The table below lists the lattice parameter a, Debye temperature and density of 6 crystals of space group Pmm2, all calculated with PET-OMAD-S+D3(BJ) in UPET.

```
crystal    a (Å)  elastic Debye temperature (K)  density (g/cm³)
MgZn5S6   3.7803                            339             3.92
GaInAs2   4.1037                            262             5.65
AlIn3As4  4.1856                            250             5.37
MgZn5Te6  4.2718                            211             5.57
Cd3TeSeS  4.2883                            173             5.72
Cd4Te3Se  4.4640                            155             6.02
```

If we arrange the crystals by Debye temperature and then by lattice parameter a, the second sequence is the first read backwards, with no exception. It is useful to split the table. The 3 crystals that contain tellurium average 180 K in Debye temperature, while the others average 284 K. The Debye temperature spans a range from 155 K for Cd4Te3Se up to 339 K for MgZn5S6.